Results for point defects in crystals that contain gallium: outward shift of the neighbours, defect formation energy and maximum shift of a host atom

Calculations with PBE+D3(BJ), carried out in VASP 6.6.1, provided the outward shift of the neighbours, defect formation energy and maximum shift of a host atom of the 11 point defects in crystals that contain gallium given in the table.

| crystal | crystal structure | defect | mean outward shift of neighbours (Å) | defect formation energy (eV) | max. shift of a host atom (Å) |
|---|---|---|---|---|---|
| GaInTeSe | P-6m2 | Se vacancy, cell of 31 atoms | 0.8 | 2.46 | 0.82 |
| LaGaTe3 | P3m1 | Te-on-Ga antisite, cell of 35 atoms | 0.3 | 1.60 | 0.40 |
| Al2GaB3N6 | Cm | Al vacancy (4-fold site), cell of 35 atoms | 0.2 | 5.61 | 0.22 |
| Ga4Te3S | P3m1 | Te-on-S antisite, −2% biaxial strain in the (0001) plane, cell of 32 atoms | 0.1 | 0.57 | 0.13 |
| GaIn3TeSe3 | P3m1 | In-on-Ga antisite, cell of 32 atoms | 0.1 | 0.19 | 0.21 |
| Ga2In2Se3S | P3m1 | Ga vacancy (next to 1 Ga and 3 Se), cell of 31 atoms | 0.1 | 2.80 | 1.06 |
| GaIn3Se2S2 | R3m | In vacancy (next to 1 Ga and 3 S), cell of 31 atoms | 0.1 | 3.25 | 1.18 |
| Ga4Se3S | P3m1 | Ga-on-S antisite, −2.4% biaxial strain in the (0001) plane, cell of 32 atoms | 0.0 | 3.29 | 0.14 |
| Ga3InSe3S | P3m1 | In-on-Se antisite (site 3 of 3), cell of 32 atoms | −0.1 | 2.70 | 0.10 |
| GaIn3Se3S | P3m1 | S vacancy, cell of 31 atoms | −0.2 | 2.79 | 0.23 |
| Ga2In2SeS3 | P3m1 | In vacancy (next to 1 Ga and 3 S), cell of 31 atoms | −0.4 | 2.55 | 1.69 |

The maximum shift of a host atom is largest for the In vacancy in Ga2In2SeS3 (1.69 Å) and smallest for the In-on-Se antisite in Ga3InSe3S (0.10 Å). No clear relation between the maximum shift of a host atom and the defect formation energy is apparent in this table. Only neutral defects were considered, with energies referenced to the pure elements as the source and sink of atoms.